The values of band gaps in the table come from PBEsol calculations in CP2K 2026.2 on 9 crystals that contain oxygen. The crystal structures stem from an earlier r2SCAN relaxation. Unlike the other columns, the mean atomic mass depends only on the formula.

| crystal | structure | mean atomic mass (u) | band gap (eV) |
|---|---|---|---|
| Ti2N2O | Cc | 28 | 1.35 |
| Zn2Si2GeO8 | C2/m | 30 | 2.11 |
| Ti2NbMoO8 | C222 | 34 | 0.00 |
| KNbO3 | R3m | 36 | 2.33 |
| ZrO2 | Pca2_1 | 41 | 3.82 |
| Sr2ZrNbO6 | P4/mmm | 46 | 0.00 |
| NaLaRu2O6 | P4/mmm | 46 | 0.00 |
| WMoO6 | P4cc | 47 | 0.87 |
| Sr3WO6 | Fm-3m | 54 | 2.79 |

Sorting by the mean atomic mass leaves the band gap without any clear pattern.